Work function, maximum atomic spin moment and surface energy across films with (110) faces

For 10 films with (110) faces we calculated the work function, maximum atomic spin moment and surface energy with PBE in GPAW, and the table collects those values.

```json
[
  {"crystal": "NiCu(110)", "crystal structure": "CsCl type", "film": "4.0 Å", "work function (eV)": 4.918, "max. spin moment of an atom (μB)": 0.477, "surface energy (J/m²)": 1.628},
  {"crystal": "Ni(110)", "crystal structure": "fcc", "film": "6.2 Å", "work function (eV)": 4.542, "max. spin moment of an atom (μB)": 0.812, "surface energy (J/m²)": 2.285},
  {"crystal": "AlFe(110)", "crystal structure": "CsCl type", "film": "6.1 Å", "work function (eV)": 4.707, "max. spin moment of an atom (μB)": 1.900, "surface energy (J/m²)": 2.012},
  {"crystal": "Fe3C2(110)", "crystal structure": "I4/mmm", "film": "4.0 Å", "work function (eV)": 4.851, "max. spin moment of an atom (μB)": 2.160, "surface energy (J/m²)": 0.757},
  {"crystal": "Fe(110)", "crystal structure": "bcc", "film": "22.0 Å", "work function (eV)": 4.792, "max. spin moment of an atom (μB)": 2.549, "surface energy (J/m²)": 2.487},
  {"crystal": "FePd(110)", "crystal structure": "P4/mmm", "film": "7.7 Å", "work function (eV)": 4.537, "max. spin moment of an atom (μB)": 3.095, "surface energy (J/m²)": 1.801},
  {"crystal": "Fe2PdPt(110)", "crystal structure": "P4/mmm", "film": "5.8 Å", "work function (eV)": 4.766, "max. spin moment of an atom (μB)": 3.108, "surface energy (J/m²)": 1.948},
  {"crystal": "MnGa(110)", "crystal structure": "P4/mmm", "film": "9.6 Å", "work function (eV)": 4.532, "max. spin moment of an atom (μB)": 3.152, "surface energy (J/m²)": 1.414},
  {"crystal": "MnNi(110)", "crystal structure": "P4/mmm", "film": "10.2 Å", "work function (eV)": 4.601, "max. spin moment of an atom (μB)": 3.650, "surface energy (J/m²)": 1.781},
  {"crystal": "MnFeNi2(110)", "crystal structure": "P4/mmm", "film": "7.4 Å", "work function (eV)": 4.437, "max. spin moment of an atom (μB)": 3.842, "surface energy (J/m²)": 2.032}
]
```

Among these crystals, Fe(110) has the highest surface energy, 2.487 J/m², while Fe3C2(110) has the lowest, 0.757 J/m². Knowing the surface energy of a crystal in this table doesn't really tell you much about its work function.